A comparison of Young's modulus and elastic constant C11 in crystals of space group F-43m

In the following table, 11 crystals of space group F-43m are compared by their Young's modulus and elastic constant C11. These values come from calculations with r2SCAN in the unnamed plane-wave code. The mean atomic mass does not come from the calculations, since it is fixed by the chemical formula.

```
crystal    Young's modulus (GPa)  mean atomic mass (u)  C11 (GPa)
CsLiMoO4                   36.64                 42.83         47
CsLiWO4                    37.84                 55.38         48
CsLiCrO4                   39.10                 36.55         51
Li2CdPt                    39.53                 80.34         76
Si7Ge8Sn                  141.25                 56.02        139
Mg4SiSnO8                 221.96                 26.57        255
MnCoRhGe                  212.76                 72.35        265
ZrMnIrGe                  228.00                102.75        338
HfMnIrGe                  240.33                124.57        356
TiMnRhGe                  298.20                 69.59        377
TiMnIrGe                  304.08                 91.91        395
```

TiMnIrGe has the highest elastic constant C11 in the table (395 GPa), while the lowest elastic constant C11 belongs to CsLiMoO4 (47 GPa). As a rough trend, the elastic constant C11 is higher for crystals whose Young's modulus is higher. Mg4SiSnO8 departs from this tendency: its Young's modulus is higher than that of MnCoRhGe (221.96 GPa against 212.76 GPa), yet its elastic constant C11 is lower (255 GPa against 265 GPa).